Calculated minimum direct gaps of crystals of space group Pmm2

The minimum direct gaps of 8 crystals of space group Pmm2 have been calculated with PBE0@PBE, using GPAW 26.7.0. The results are collected in the following table. All calculations were performed on structures previously relaxed with PBEsol. Unlike the other columns, the mean atomic mass follows directly from the formula.

| crystal | minimum direct gap (eV) | mean atomic mass (u) |
|---|---|---|
| AlIn3Sb4 | 1.3 | 107 |
| ZrHf3Se8 | 1.8 | 105 |
| ZrHfTeO3 | 2.4 | 74 |
| GaInAsP | 1.6 | 73 |
| BaSn2PbO6 | 4.1 | 68 |
| Al5GaAs6 | 2.7 | 55 |
| Sr2LaNbO6 | 5.1 | 50 |
| Al4As3P | 2.7 | 45 |

The minimum direct gap ranges from 1.3 eV for AlIn3Sb4 to 5.1 eV for Sr2LaNbO6. Where the mean atomic mass is higher, the minimum direct gap is mostly smaller. One exception is given by BaSn2PbO6, whose mean atomic mass (68 u) is higher than that of Al4As3P (45 u) while its minimum direct gap (4.1 eV) is larger than that of Al4As3P (2.7 eV). A mean minimum direct gap of 3.9 eV is found for the 3 crystals that contain oxygen, compared with 2.0 eV for the rest.